Minimum direct gaps of crystals of three elements

The table below lists the minimum direct gaps of 7 crystals of three elements, calculated with AM05 in Quantum ESPRESSO 7.5. Before these calculations, all structures were relaxed using PBE+D3(BJ). The mean atomic mass is determined by the formula and does not depend on the calculations.

```
crystal  structure  minimum direct gap (eV)  mean atomic mass (u)
BaPbF4      P4/nmm                     4.12                  70.1
WSeS        P6_3mc                     1.71                  98.3
W4Se5S3         Cm                     1.24                 102.2
WSeS         P-6m2                     1.52                  98.3
MoSeS       P6_3mc                     1.60                  69.0
W3MoS8       P-6m2                     1.51                  75.3
SrPbF4      P4/nmm                     4.19                  61.8
```

Crystals with a higher mean atomic mass tend to have a smaller minimum direct gap, although the trend is not perfect. Compare WSeS (P6_3mc) with W3MoS8: WSeS (P6_3mc) has the higher mean atomic mass (98.3 u against 75.3 u) but the larger minimum direct gap (1.71 eV against 1.51 eV).